**Crystals that contain silicon and their volume per atom and density of states near the Fermi level**

We calculated the volume per atom and density of states near the Fermi level of 16 crystals that contain silicon with rVV10, using Quantum ESPRESSO 7.5, and the results are collected in the table.

```
crystal  structure  volume per atom (Å³)  DOS within 0.2 eV of the Fermi level (states/eV per atom)
CaSi2       P6/mmm                20.804                                                       0.54
SiTe2    CdI2 type                28.728                                                       0.53
SiPbBi2        R3m                34.737                                                       0.48
SiSnTe      P4/nmm                26.560                                                       0.48
CaSi2     fluorite                24.823                                                       0.41
Li2CdSi    Heusler                16.250                                                       0.35
NiSi2       I4/mcm                12.804                                                       0.34
NiSi2     fluorite                13.742                                                       0.31
SiPbSb2        R3m                35.991                                                       0.30
SiGe3C2       P3m1                16.084                                                       0.30
ZrSi     rock salt                19.971                                                       0.25
SiPbAs2        R3m                29.791                                                       0.18
SiC           P3m1                11.691                                                       0.17
SiC      rock salt                 8.514                                                       0.16
CaSi2         R-3m                22.171                                                       0.16
SiSn3         P3m1                32.432                                                       0.12
```

We see no systematic link between the density of states near the Fermi level and the volume per atom among these crystals. The volume per atom spans from 8.514 Å³ for SiC (rock salt) up to 35.991 Å³ for SiPbSb2.